The table lists the density of states at the Fermi level, elastic constant C33 and formation energy of 7 crystals of space group P3m1 that contain selenium, calculated with PBE+D3(BJ) in the unnamed code.

```
crystal    DOS at the Fermi level (states/eV per atom)  C33 (GPa)  formation energy (eV/atom)
Re2SeS3                                           0.86         73                     -0.3317
PtSeS                                             0.14         53                     -0.4188
ReMoSe2S2                                         0.51         66                     -0.5481
Ti2Te3Se                                          0.41         47                     -0.6844
NbMoSe2S2                                         0.50         66                     -0.9156
NbWSeS3                                           0.45         71                     -0.9637
HfTeSe                                            0.24         48                     -1.0654
```

The elastic constant C33 spans from 47 GPa for Ti2Te3Se to 73 GPa for Re2SeS3. Crystals with a higher density of states at the Fermi level tend to have a higher elastic constant C33 as well. The trend does not hold for Ti2Te3Se and PtSeS. Although the density of states at the Fermi level of Ti2Te3Se is higher (0.41 states/eV per atom compared with 0.14 states/eV per atom), its elastic constant C33 is lower, at 47 GPa against 53 GPa. Such calculations leave open whether each crystal can be prepared. Some of them exist only on paper.